Calculated elastic constant C44, minimum optical phonon frequency and elastic constant C13 of crystals of space group P3m1

Here are 13 crystals of space group P3m1, each with its elastic constant C44, minimum optical phonon frequency and elastic constant C13 as calculated with PET-OMat-S in UPET 0.3.1.

| crystal | C44 (GPa) | min. optical phonon at Γ (cm⁻¹) | C13 (GPa) |
|---|---|---|---|
| Mg2Hg4SeS5 | 14.55 | 20 | 34.75 |
| Ga3BiSbP | 23.87 | 33 | 22.91 |
| TaRuCN | 24.91 | 35 | 185.38 |
| AlCuPt2 | 38.97 | 49 | 111.55 |
| Ca2MgCdO4 | 55.85 | 64 | 61.48 |
| Al3AsP2 | 38.94 | 75 | 38.44 |
| ScAl2InN4 | 66.87 | 89 | 97.23 |
| Sc2CS | 21.76 | 102 | 62.36 |
| CoNiMo | 78.39 | 104 | 102.94 |
| VSi4C5 | 84.35 | 110 | 78.08 |
| NiRhRu2 | 92.86 | 115 | 159.30 |
| AlInB4N6 | 174.96 | 122 | 111.91 |
| TaVN | 71.42 | 131 | 163.65 |

By minimum optical phonon frequency, TaVN comes out on top with 131 cm⁻¹ and Mg2Hg4SeS5 at the bottom with 20 cm⁻¹. As a rule, a higher minimum optical phonon frequency comes with a higher elastic constant C44 here, with some exceptions. The tendency does not hold for Sc2CS and AlCuPt2. With 102 cm⁻¹, Sc2CS has a higher minimum optical phonon frequency than AlCuPt2 (49 cm⁻¹), while its elastic constant C44, 21.76 GPa, is lower than that of AlCuPt2 (38.97 GPa).